Table of band gap, electron affinity and ionisation energy for films with (110) faces

The data cover 8 films with (110) faces. Their band gap, electron affinity and ionisation energy were computed in GPAW 26.7.0 at the PBEsol level. The crystal structures had been relaxed with PBE before these calculations.

```
crystal    crystal structure              film  band gap (eV)  electron affinity (eV)  ionisation energy (eV)
BaTe(110)          rock salt            22.6 Å          1.240                    2.76                     4.0
GePb(110)        zinc blende             4.6 Å          0.373                    3.96                     4.3
SiSn(110)        zinc blende  10.7 Å, H-capped          0.899                    3.63                     4.5
GaAs(110)        zinc blende            12.2 Å          0.901                    3.98                     4.9
CaHF(110)       half-Heusler             7.7 Å          4.170                    0.79                     5.0
SiC(110)         zinc blende   7.8 Å, H-capped          1.946                    3.15                     5.1
KCl(110)           CsCl type            16.3 Å          4.226                    1.36                     5.6
SiO2(110)             C222_1             4.4 Å          5.424                    2.92                     8.3
```

In most cases, the crystal with the larger band gap also has the higher ionisation energy. Some pairs break this pattern. Against the trend, the ionisation energy of BaTe(110) is lower than that of SiSn(110), at 4.0 eV against 4.5 eV. This holds although the band gap of BaTe(110) is larger, at 1.240 eV against 0.899 eV. The largest band gap in the table belongs to SiO2(110), at 5.424 eV. The smallest belongs to GePb(110), at 0.373 eV.